Calculated maximum atomic spin moment and gap between filled and empty levels for point defects in crystals that contain oxygen

Below are the maximum atomic spin moment and gap between filled and empty levels for 9 point defects in crystals that contain oxygen. All values are my own calculations, done with LDA in GPAW. Before these calculations I had relaxed all crystal structures with r2SCAN.

| crystal | crystal structure | defect | max. spin moment of an atom (μB) | gap between filled and empty levels (eV) |
|---|---|---|---|---|
| K6Si2O7 | P2_1/c | K vacancy (site 2 of 3), cell of 29 atoms | 0.088 | 0.00 |
| CaZn3O4 | Amm2 | 25% N | 0.280 | 0.00 |
| BaMoO4 | I4_1/a | Na-doped, cell of 24 atoms | 0.059 | 0.00 |
| BSbO4 | I-4 | Li interstitial, cell of 25 atoms | 0.177 | 0.00 |
| Si2GeSnO8 | Pm | 12.5% N | 0.298 | 0.06 |
| Sc2Si2O7 | C2/m | Sc vacancy, cell of 32 atoms | 0.335 | 0.07 |
| TiSi3O8 | P2/m | 6.25% N | 0.282 | 0.19 |
| HfSnO4 | Pmma | 12.5% N | 0.305 | 0.30 |
| GeO2 | Pbcn | N-doped, cell of 24 atoms | 0.297 | 0.98 |

For Si2GeSnO8 with 12.5% N I get a maximum atomic spin moment of 0.298 μB and for N-doped GeO2 one of 0.297 μB, so nearly the same. Their gaps between filled and empty levels, 0.06 eV and 0.98 eV, are clearly apart. Sorting by maximum atomic spin moment roughly sorts by gap between filled and empty levels too, since larger maximum atomic spin moments tend to come with larger gaps between filled and empty levels. An exception is the Sc vacancy in Sc2Si2O7: its maximum atomic spin moment is larger than that of N-doped GeO2 (0.335 μB against 0.297 μB), yet its gap between filled and empty levels is smaller (0.07 eV against 0.98 eV). I see the same break in the pattern for Si2GeSnO8 with 12.5% N compared with TiSi3O8 with 6.25% N. Si2GeSnO8 with 12.5% N has a larger maximum atomic spin moment, 0.298 μB to 0.282 μB, while its gap between filled and empty levels (0.06 eV) is smaller than that of TiSi3O8 with 6.25% N (0.19 eV).